We calculated the density and mean nearest-neighbour distance of 14 crystals of space group Pmm2 with PBE, running the calculations in CP2K. The table gathers the results.

\begin{tabular}{lrr}
\hline
crystal & density (g/cm³) & mean nearest-neighbour distance (Å) \\
\hline
TaSiSnC & 8.2 & 2.147 \\
TaVN2 & 11.0 & 2.148 \\
AlGaB2P4 & 3.1 & 2.158 \\
Ba2TiSnO6 & 6.2 & 2.160 \\
BaCaHf2O6 & 7.3 & 2.171 \\
HfTiTa2N4 & 12.6 & 2.188 \\
NbMoCN & 8.2 & 2.209 \\
Ni4BiAs3 & 8.6 & 2.472 \\
Al2In2Sb2AsP & 4.5 & 2.590 \\
Ti6TaNbSi8 & 5.4 & 2.601 \\
Ti2TaMoSi4 & 6.6 & 2.622 \\
NbW3Si3Ge & 10.8 & 2.625 \\
Pt2Ir2WMo3 & 17.0 & 2.748 \\
CdHgTeSe & 6.4 & 2.762 \\
\hline
\end{tabular}

Start by finding the ends of the range. CdHgTeSe has the largest mean nearest-neighbour distance in the table, 2.762 Å, and TaSiSnC has the smallest mean nearest-neighbour distance, 2.147 Å. If you look for a link between mean nearest-neighbour distance and density here, you will not find a clear one. For Pt2Ir2WMo3, the mean nearest-neighbour distance is 2.748 Å and the density is 17.0 g/cm³. For CdHgTeSe, the mean nearest-neighbour distance is 2.762 Å, close to that of Pt2Ir2WMo3, but the density is 6.4 g/cm³.